Crystals that contain selenium: density, effective electron mass and volume per atom

The density, effective electron mass and volume per atom shown for these 11 crystals that contain selenium come from r2SCAN calculations run in VASP.

```
crystal     structure  density (g/cm³)  electron mass (mₑ)  volume per atom (Å³)
LaScB2Se6         R-3            4.419                1.04                25.526
In2SeS2          Imm2            4.459                0.19                27.758
Zn6TeSe3S2         Pm            5.039                0.15                22.542
HgSe           P3_121            8.336                0.61                27.845
Mg4Te2SeS        P3m1            3.342                0.24                28.780
Bi2Se3           Pnma            7.320                0.30                29.710
NaTlSe2          R-3m            6.298                0.33                25.396
LaTlSe2          R-3m            6.432                1.25                32.349
ZrSnPb2Se6         Cm            5.387                0.61                33.852
Zn5Se2S3          R3m            4.639                0.17                20.797
Mg4Hg2SeS5       P3m1            4.205                0.16                24.277
```

A larger effective electron mass mostly goes with a larger volume per atom. LaScB2Se6 runs against this: its effective electron mass is larger than that of Bi2Se3 (1.04 mₑ against 0.30 mₑ), yet its volume per atom is smaller (25.526 Å³ against 29.710 Å³). Averaged over the 5 crystals that contain sulfur, the effective electron mass is 0.18 mₑ, against 0.69 mₑ for the rest.